The table below collects the change in volume per atom and distance to the site's neighbours of 11 cadmium-doped crystals that contain gold, all of which were calculated at the PBE level with VASP.

| crystal | crystal structure | defect | change in volume (%) | mean distance to neighbours (Å) |
|---|---|---|---|---|
| NaAu2 | cubic Laves | Cd-doped, cell of 24 atoms | −0.58 | 3.3130 |
| InAgAu3 | P3m1 | Cd-doped, cell of 30 atoms | −0.19 | 3.0912 |
| Mg3Au | P6_3/mmc | Cd-doped, −0.8% biaxial strain in the (0001) plane, cell of 32 atoms | 0.14 | 2.9705 |
| InCu4Au3Sn4 | P4mm | Cd-doped, cell of 24 atoms | 1.40 | 2.9438 |
| Au | bcc | Cd-doped, cell of 32 atoms | 0.46 | 2.8838 |
| AuPd | P4/nmm | Cd-doped, cell of 32 atoms | 0.78 | 2.8663 |
| K3Au3Sb2 | R-3m | Cd-doped, cell of 32 atoms | 0.24 | 2.7976 |
| Mg2Zn2AgAu | P-6m2 | Cd-doped, cell of 36 atoms | 1.31 | 2.7519 |
| Cu3Au | Cu3Au type | Cd-doped, cell of 32 atoms | 0.65 | 2.7021 |
| AlAuO2 | P6_3/mmc | Cd-doped, cell of 32 atoms | 3.88 | 2.1886 |
| Rb3AuO2 | R-3c | Cd-doped, cell of 24 atoms | 3.67 | 2.1037 |

The largest change in volume per atom in the set belongs to Cd-doped AlAuO2 (3.88 %), and the smallest to Cd-doped NaAu2 (−0.58 %). On the whole, the change in volume per atom and the distance to the site's neighbours move in opposite directions: where the change in volume per atom is larger, the distance to the site's neighbours is usually smaller. A counterexample is provided by Cd-doped InCu4Au3Sn4, whose change in volume per atom is larger than that of Cd-doped K3Au3Sb2 (1.40 % against 0.24 %) while its distance to the site's neighbours is larger (2.9438 Å against 2.7976 Å).